For 18 films with (100) faces, the electron affinity, surface energy, ionisation energy and band gap were calculated in VASP with PBEsol. The results are tabulated here.

```
crystal,crystal structure,film,electron affinity (eV),surface energy (J/m²),ionisation energy (eV),band gap (eV)
Y2TeO2(100),I4/mmm,7.8 Å,2.044,1.2,2.93,0.9
Ba2CdAs2(100),Cmc2_1,9.1 Å,2.933,0.8,3.46,0.5
RbTlO(100),P4/nmm,7.6 Å,2.827,0.1,3.65,0.8
GeSn4Te5(100),I4,19.7 Å,3.885,0.3,4.33,0.4
AlGa2SbAs2(100),I-4m2,8.2 Å,4.115,0.7,4.77,0.7
GaIn2AsP2(100),Imm2,8.2 Å,3.989,0.6,5.10,1.1
Al2GaAs3(100),Imm2,8.0 Å,4.244,0.8,5.26,1.0
GaInTe5(100),I-4,7.9 Å,4.134,0.2,5.31,1.2
CdAg2SiTe4(100),I-42m,12.5 Å,4.625,0.5,5.44,0.8
MgHg4S5(100),I-4m2,6.2 Å,4.596,0.3,5.44,0.8
Zn2HgSe3(100),Imm2,6.1 Å,4.149,0.3,5.56,1.4
ZnCd2Hg2S5(100),Imm2,4.1 Å,4.020,0.3,5.66,1.6
GaAlN2(100),Pca2_1,8.2 Å,3.597,2.0,5.72,2.1
La2AlGaO6(100),I4/m,5.4 Å,2.498,1.1,5.81,3.3
AgBiSCl2(100),Cmcm,8.0 Å,4.323,0.3,5.91,1.6
CsSrBr3(100),Pnma,12.6 Å,2.545,0.2,6.65,4.1
SiGeO4(100),Pmn2_1,7.0 Å,5.908,2.5,6.95,1.0
ScTaO4(100),I-4m2,3.9 Å,3.225,0.7,7.36,4.1
```

In most cases, the band gap is larger where the ionisation energy is higher. SiGeO4(100) has a higher ionisation energy than ZnCd2Hg2S5(100) (6.95 eV against 5.66 eV). Its band gap is nevertheless smaller: 1.0 eV against 1.6 eV.

For La2AlGaO6(100) and AgBiSCl2(100) the ionisation energy agrees closely (5.81 eV, 5.91 eV), while the band gap differs clearly (3.3 eV, 1.6 eV). Of the listed crystals, 4 contain tellurium. Their mean ionisation energy is 4.50 eV, against 5.52 eV for the remainder. ScTaO4(100) has the highest ionisation energy in the table (7.36 eV), and Y2TeO2(100) has the lowest ionisation energy (2.93 eV).